# Crystals of space group Pm-3m: volume per atom and density

Below are volume per atom and density of 11 crystals of space group Pm-3m. The values come from revPBE calculations run in VASP 6.6.1. The mean atomic mass column comes from the chemical formula, not from the calculations.

<table>
<tr><th>crystal</th><th>volume per atom (Å³)</th><th>density (g/cm³)</th><th>mean atomic mass (u)</th></tr>
<tr><td>Li</td><td>21.2</td><td>0.54</td><td>6.94</td></tr>
<tr><td>Ti</td><td>19.0</td><td>4.19</td><td>47.87</td></tr>
<tr><td>Zn</td><td>18.9</td><td>5.75</td><td>65.38</td></tr>
<tr><td>Ga</td><td>20.9</td><td>5.55</td><td>69.72</td></tr>
<tr><td>Ge</td><td>20.3</td><td>5.93</td><td>72.63</td></tr>
<tr><td>Se</td><td>23.2</td><td>5.64</td><td>78.97</td></tr>
<tr><td>Rb</td><td>107.7</td><td>1.32</td><td>85.47</td></tr>
<tr><td>Zr</td><td>25.3</td><td>5.99</td><td>91.22</td></tr>
<tr><td>Sb</td><td>30.4</td><td>6.65</td><td>121.76</td></tr>
<tr><td>Hf</td><td>25.3</td><td>11.71</td><td>178.49</td></tr>
<tr><td>Pb</td><td>35.3</td><td>9.74</td><td>207.20</td></tr>
</table>

Rb has the largest volume per atom, 107.7 Å³. Zn has the smallest, 18.9 Å³. As a rule, the mean atomic mass is higher in crystals whose volume per atom is larger. Rb and Hf break the pattern. Volume per atom: 107.7 Å³ for Rb, 25.3 Å³ for Hf. Mean atomic mass: 85.47 u for Rb, 178.49 u for Hf, so the mean atomic mass of Rb is lower.